**Crystals that contain gallium: band gap and effective hole mass**

The following table covers 12 crystals that contain gallium. The band gap and effective hole mass given there were calculated in SIESTA with optB88-vdW. All structures had first been relaxed with PBE, and the calculations were made on those. I should add that the mean atomic mass comes from the formula, not from the calculations.

```
crystal           mean atomic mass (u)  band gap (eV)  hole mass (mₑ)
Al5GaN6 (P31m)                    24.1          3.820            0.62
AlGa2BN4 (Pm)                     29.2          2.936            0.58
Ga2BAsN4 (Pm)                     35.2          0.484            0.88
LiGaS2 (R3m)                      35.2          0.633            0.78
LiGaS2 (I-42d)                    35.2          2.822            0.57
Ga2O3 (R-3c)                      37.5          2.241            1.40
GaAlP2 (P3m1)                     39.7          1.592            0.31
Ga2InBN4 (Pm)                     40.1          1.296            0.40
AlGa2In3P6 (Pm)                   58.1          1.006            0.18
GaInP2 (P3m1)                     61.6          0.576            0.17
AlGaInAs3 (Imm2)                  72.7          0.298            0.06
Ga2Se3 (Cc)                       75.3          0.973            0.33
```

There is a general tendency for the effective hole mass to be smaller where the mean atomic mass is higher. An exception can be seen in Ga2O3, whose mean atomic mass (37.5 u) is higher than that of AlGa2BN4 (29.2 u), while its effective hole mass (1.40 mₑ) is larger than that of AlGa2BN4 (0.58 mₑ). Comparing Ga2BAsN4 with Al5GaN6 gives a further counterexample: the mean atomic mass is 35.2 u for Ga2BAsN4 and 24.1 u for Al5GaN6, whereas the effective hole mass is 0.88 mₑ for Ga2BAsN4 and 0.62 mₑ for Al5GaN6, so the effective hole mass of Ga2BAsN4 is larger despite its higher mean atomic mass. The 4 crystals that contain indium have a mean effective hole mass of 0.20 mₑ, the others one of 0.68 mₑ. The largest effective hole mass belongs to Ga2O3 (1.40 mₑ), and the smallest effective hole mass to AlGaInAs3 (0.06 mₑ).